A look at gap between filled and empty levels and maximum atomic spin moment in point defects in crystals that contain molybdenum

What follows are the calculated gap between filled and empty levels and maximum atomic spin moment of 8 point defects in crystals that contain molybdenum. The method was PBE, and the program was CP2K 2026.2. A separate method, rev-vdW-DF2, was used to relax the structures first.

| crystal | crystal structure | defect | gap between filled and empty levels (eV) | max. spin moment of an atom (μB) |
|---|---|---|---|---|
| WMo3Te6Se2 | P3m1 | Mo vacancy (site 2 of 3), cell of 35 atoms | 0.00 | 0.0 |
| WMoSe2S2 | P-6m2 | Mo-on-S antisite, cell of 24 atoms | 0.11 | 2.2 |
| WMo2Te6 | P3m1 | Fe-doped, cell of 36 atoms | 0.17 | 2.2 |
| WMoTe2S2 | P3m1 | Mo-on-Te antisite (next to 3 Mo), cell of 24 atoms | 0.09 | 1.9 |
| MoS2 | P6_3/mmc | Mo vacancy, cell of 23 atoms | 0.00 | 0.0 |
| WMoO6 | Amm2 | F interstitial, cell of 33 atoms | 0.00 | 0.4 |
| W2Mo2TeSe7 | Pm | Mo-on-Se antisite (site 2 of 7), cell of 24 atoms | 0.07 | 2.0 |
| WMo3Te5Se3 | P3m1 | Se vacancy (site 3 of 3), cell of 35 atoms | 0.00 | 0.0 |

As a rule, the maximum atomic spin moment is larger where the gap between filled and empty levels is larger. The Mo-on-Te antisite in WMoTe2S2 and the Mo-on-Se antisite in W2Mo2TeSe7 break the pattern. The gap between filled and empty levels of the Mo-on-Te antisite in WMoTe2S2, 0.09 eV, is larger than the 0.07 eV of the Mo-on-Se antisite in W2Mo2TeSe7. Even so, its maximum atomic spin moment is smaller: 1.9 μB against 2.0 μB.